# Crystals that contain aluminium: formation energy, Fermi velocity and density of states near the Fermi level

We calculate the formation energy, Fermi velocity and density of states near the Fermi level of 10 crystals that contain aluminium with PBEsol in Quantum ESPRESSO, and the following table reports the results. The formula of each crystal fixes its mean atomic mass, so this column is not a computed result.

| crystal | structure | formation energy (eV/atom) | mean atomic mass (u) | mean Fermi velocity (×10⁵ m/s) | DOS within 0.2 eV of the Fermi level (states/eV per atom) |
|---|---|---|---|---|---|
| ZnAlPt | half-Heusler | -0.5852 | 96 | 9.82 | 0.4 |
| AlCo2Pt | Pmmm | -0.2523 | 85 | 2.30 | 1.2 |
| AlCoAg2 | P3m1 | 0.0519 | 75 | 3.75 | 0.7 |
| TiAlPd2 | Heusler | -0.7764 | 72 | 2.98 | 0.8 |
| Al2TeS | P4/mmm | -0.2938 | 53 | 8.44 | 0.4 |
| NbAl2 | P6/mmm | -0.2310 | 49 | 4.37 | 0.6 |
| AlSbPN | R3m | -0.2669 | 48 | 12.54 | 0.2 |
| CrAlFe2 | Heusler | -0.1782 | 48 | 1.28 | 1.0 |
| AlCo | WC type | -0.3107 | 43 | 4.49 | 0.6 |
| ScAl3 | Cu3Au type | -0.4828 | 31 | 7.55 | 0.3 |

A higher density of states near the Fermi level tends to go with a lower Fermi velocity in this table. Compare ZnAlPt with ScAl3. The density of states near the Fermi level of ZnAlPt is higher (0.4 states/eV per atom against 0.3 states/eV per atom), while its Fermi velocity is higher (9.82 ×10⁵ m/s against 7.55 ×10⁵ m/s). If we separate the 3 crystals that contain cobalt from the rest, their mean Fermi velocity is 3.51 ×10⁵ m/s, against 6.71 ×10⁵ m/s for the remainder. For the Fermi velocity, AlSbPN marks the upper end of the table at 12.54 ×10⁵ m/s, and CrAlFe2 marks the lower end at 1.28 ×10⁵ m/s.